For 6 point defects in crystals that contain oxygen, the gap between filled and empty levels and maximum atomic spin moment given here were obtained from calculations with MS2, performed in GPAW. The atomic positions and cell shapes were taken from earlier relaxations carried out with r2SCAN.

| crystal | crystal structure | defect | gap between filled and empty levels (eV) | max. spin moment of an atom (μB) |
|---|---|---|---|---|
| CoH4Cl2O2 | C2/m | 25% Te | 0.00 | 2.4 |
| Rb3TaO8 | I-42m | Rb vacancy (12-fold site), cell of 23 atoms | 0.00 | 0.1 |
| TiO2 | Pbcn | 25% Ga | 0.59 | 0.3 |
| Li2SiO3 | Cmc2_1 | Li-on-Si antisite, cell of 36 atoms | 0.59 | 0.8 |
| PbO | – | 25% Al, sheet | 0.76 | 0.2 |
| Ga2O3 | R-3c | 16.7% N | 1.09 | 0.3 |

Within this table, the gap between filled and empty levels and the maximum atomic spin moment show no clear relation to each other.